Below are 6 crystals of space group Cm. The band gap and effective hole mass shown for them are r2SCAN+D3(BJ)-ATM results from the unnamed code. The atoms were not relaxed in these runs. That step had been done before, with PBE+D3(BJ). The mean atomic mass needs no calculation of this kind. You can read it off the formula.

| crystal | mean atomic mass (u) | band gap (eV) | hole mass (mₑ) |
|---|---|---|---|
| WMo3Se3S5 | 72 | 0.849 | 0.74 |
| Mo3Se2S4 | 64 | 0.844 | 0.73 |
| Mo4TeSe4S3 | 77 | 0.687 | 0.92 |
| Hf3Se5S | 107 | 0.684 | 0.34 |
| Sb4Te3S3 | 97 | 0.594 | 0.22 |
| Al2BiBr | 86 | 0.397 | 0.35 |

Put the mean atomic mass next to the band gap. Where the mean atomic mass is higher, the band gap is mostly smaller. Compare Hf3Se5S with Al2BiBr. The mean atomic mass is 107 u for Hf3Se5S and 86 u for Al2BiBr. The band gap is 0.684 eV for Hf3Se5S and 0.397 eV for Al2BiBr. So here the trend breaks, since the band gap of Hf3Se5S is larger. WMo3Se3S5 has the largest band gap here, 0.849 eV. Al2BiBr has the smallest, 0.397 eV. 3 of the crystals contain molybdenum. Their average band gap comes to 0.793 eV. The other crystals average 0.558 eV.